A survey of films with (110) faces by calculated work function and density of states near the Fermi level

In what follows, 10 films with (110) faces are compared by their work function and density of states near the Fermi level, all calculated with WC in GPAW. Prior to the calculations, r2SCAN was used to relax the crystal structures.

| crystal | crystal structure | film | work function (eV) | DOS within 0.2 eV of the Fermi level (states/eV per atom) |
|---|---|---|---|---|
| YAg(110) | CsCl type | 15.2 Å | 3.371 | 0.8 |
| Li2GaAu(110) | F-43m | 8.7 Å | 3.884 | 0.3 |
| LiPd2Ge(110) | Heusler | 4.2 Å | 4.051 | 0.4 |
| Ti2AlCu(110) | Pmmm | 6.9 Å | 4.323 | 1.2 |
| MnRhSb(110) | half-Heusler | 10.6 Å | 4.443 | 0.6 |
| TiFe(110) | CsCl type | 16.5 Å | 4.491 | 0.6 |
| ScAl2GaP4(110) | P4/mmm | 12.9 Å | 4.597 | 0.3 |
| Ag5Au4(110) | I4/mmm | 12.2 Å | 4.757 | 0.3 |
| Mo(110) | bcc | 6.6 Å | 4.782 | 1.0 |
| FeSi2(110) | fluorite | 7.6 Å | 4.820 | 0.7 |

Within this set, knowing the density of states near the Fermi level gives no clear indication of the work function.